Results for point defects in crystals that contain lithium: outward shift of the neighbours and maximum shift of a host atom

For 13 point defects in crystals that contain lithium, the table lists outward shift of the neighbours and maximum shift of a host atom. These are calculated values, obtained with SevenNet-0 in SevenNet.

| crystal | crystal structure | defect | mean outward shift of neighbours (Å) | max. shift of a host atom (Å) |
|---|---|---|---|---|
| LiPSe2 | Cc | Se vacancy (2-fold site), +2.4% biaxial strain in the (100) plane, cell of 31 atoms | −0.591 | 1.4 |
| LiGaS2 | Pna2_1 | S vacancy (site 2 of 2), cell of 31 atoms | 0.072 | 1.0 |
| LiTaO3 | R3c | Ta vacancy, cell of 39 atoms | 0.235 | 0.8 |
| Li2TaSbO6 | R3 | Sb vacancy, cell of 39 atoms | 0.209 | 0.6 |
| Li2PdH4 | I4/mmm | Pd-on-Li antisite, cell of 28 atoms | −0.308 | 0.4 |
| LiZrNbCu | Pmm2 | Nb-on-Li antisite (next to 2 Cu, 2 Li, 6 Nb and 1 Zr), cell of 32 atoms | 0.047 | 0.4 |
| Li8SeS3 | Pm-3m | S vacancy, cell of 47 atoms | 0.330 | 0.3 |
| LiBr | rock salt | Br vacancy, cell of 53 atoms | 0.275 | 0.3 |
| Li2AlAuAs2 | R3m | Au-on-Al antisite, cell of 24 atoms | 0.079 | 0.2 |
| Na2LiSbO4 | P-6m2 | Li-on-Na antisite, −1% biaxial strain in the (0001) plane, cell of 32 atoms | −0.172 | 0.2 |
| LiBiSe2 | R-3m | Se-on-Bi antisite, cell of 28 atoms | −0.173 | 0.2 |
| LiCrO2 | C2/m | Cr-on-Li antisite, cell of 32 atoms | 0.018 | 0.1 |
| Li4IN | R-3m | I vacancy, cell of 23 atoms | 0.018 | 0.1 |

The maximum shift of a host atom does not follow the outward shift of the neighbours in any clear way in this set.